The table lists the density, volume per atom and formation energy of 15 crystals that contain indium, calculated with PBE+D3(BJ) in SIESTA. The mean atomic mass needs no calculation beyond the formula itself.

```
crystal        structure  density (g/cm³)  volume per atom (Å³)  formation energy (eV/atom)  mean atomic mass (u)
GaInN2                Cm              6.4                13.753                     −0.3462                    53
In2BrN               R3m              5.6                23.849                     −0.2037                    81
GaInS2               R3m              4.3                24.030                     −0.6560                    62
GaInAsP       I2_12_12_1              4.9                24.460                     −0.2588                    73
GaInSeS            P-6m2              4.8                25.379                     −0.5899                    74
Ga3In3Se4S2           Cm              5.0                25.837                     −0.5816                    78
GaIn2SbP2           P3m1              4.9                27.110                     −0.1331                    81
GaIn2Se2S             Cm              5.0                27.147                     −0.5635                    82
In4As3P              R3m              5.2                28.306                     −0.1956                    89
Ga3In3Sb4As2          Cm              5.5                30.077                     −0.0969                    99
In4TeSe2S           P3m1              5.3                30.203                     −0.4681                    97
InSe            P6_3/mmc              5.3                30.244                     −0.5036                    97
AlGa2In2Sb5         Imm2              5.3                31.669                     −0.0756                   100
ZnIn2Te3Se            Cm              5.6                32.180                     −0.3459                   108
Cs2InAgBr6         Fm-3m              4.7                33.879                     −1.5220                    97
```

The volume per atom ranges from 13.753 Å³ for GaInN2 to 33.879 Å³ for Cs2InAgBr6. Where the mean atomic mass is higher, the volume per atom is mostly larger too. Compare In2BrN with GaInSeS: the mean atomic mass is 81 u and 74 u respectively, so In2BrN has the higher mean atomic mass, yet its volume per atom is smaller (23.849 Å³ against 25.379 Å³).